**Lattice parameters a for a set of crystals of the Cu3Au type**

For 18 crystals of the Cu3Au type, the lattice parameters a were calculated with PBE, using VASP 6.6.1, and are given in the following table. Unlike the other columns, the mean atomic mass is obtained from the formula and not from calculation.

| crystal | mean atomic mass (u) | a (Å) |
|---|---|---|
| Ca3F | 34.81 | 5.174 |
| Na3Li | 18.98 | 5.037 |
| Sc3H | 33.97 | 4.343 |
| BaNb3 | 104.01 | 4.474 |
| NaHf3 | 139.62 | 4.490 |
| Ru3Bi | 128.05 | 4.031 |
| Na3H | 17.49 | 4.678 |
| Ga3P | 60.04 | 4.191 |
| RbP3 | 44.60 | 4.367 |
| Ba3Zn | 119.34 | 5.733 |
| Na3Rh | 42.97 | 4.460 |
| RbAg3 | 102.27 | 4.684 |
| Zr3N | 71.92 | 4.104 |
| CsBe3 | 39.99 | 4.603 |
| Be3B | 9.46 | 3.069 |
| CsBi3 | 189.96 | 5.247 |
| Na3Nb | 40.47 | 4.725 |
| HfRe3 | 184.28 | 4.031 |

Of all crystals listed, Ba3Zn has the largest lattice parameter a (5.733 Å) and Be3B the smallest (3.069 Å). No systematic dependence of the lattice parameter a on the mean atomic mass can be discerned among the crystals listed.